### Table of volume per atom and minimum direct gap for crystals of two elements

The following table holds results for 9 crystals of two elements, namely their volume per atom and minimum direct gap. These were computed with PBEsol in VASP 6.6.1. The mean atomic mass in the table is not a result of the calculations. It follows directly from the chemical formula.

| crystal | structure | mean atomic mass (u) | volume per atom (Å³) | minimum direct gap (eV) |
|---|---|---|---|---|
| SbCl3 | P6_3 | 57 | 30.16 | 3.14 |
| CsO | P6_3/mmc | 74 | 24.50 | 2.20 |
| AgCl | I4_1/amd | 72 | 23.46 | 2.09 |
| NaS | P-62m | 28 | 22.02 | 1.72 |
| CrF3 | R-3c | 27 | 11.67 | 1.66 |
| K2S3 | Pnma | 35 | 26.36 | 1.20 |
| Mg3P2 | Pn-3m | 27 | 21.41 | 1.11 |
| SiGe | C2/m | 50 | 21.49 | 0.67 |
| ZnAs | Pbca | 70 | 19.07 | 0.65 |

The volume per atom mostly follows the minimum direct gap, so that a larger minimum direct gap tends to come with a larger volume per atom. This does not hold for CrF3 and SiGe. Although CrF3 has the larger minimum direct gap of the two (1.66 eV against 0.67 eV), its volume per atom is smaller, at 11.67 Å³ against 21.49 Å³. A further exception concerns AgCl and K2S3. AgCl has the larger minimum direct gap of the two (2.09 eV against 1.20 eV), yet its volume per atom of 23.46 Å³ is smaller than the 26.36 Å³ of K2S3. Of the crystals in the table, SbCl3 has the largest volume per atom, at 30.16 Å³, and CrF3 has the smallest, at 11.67 Å³.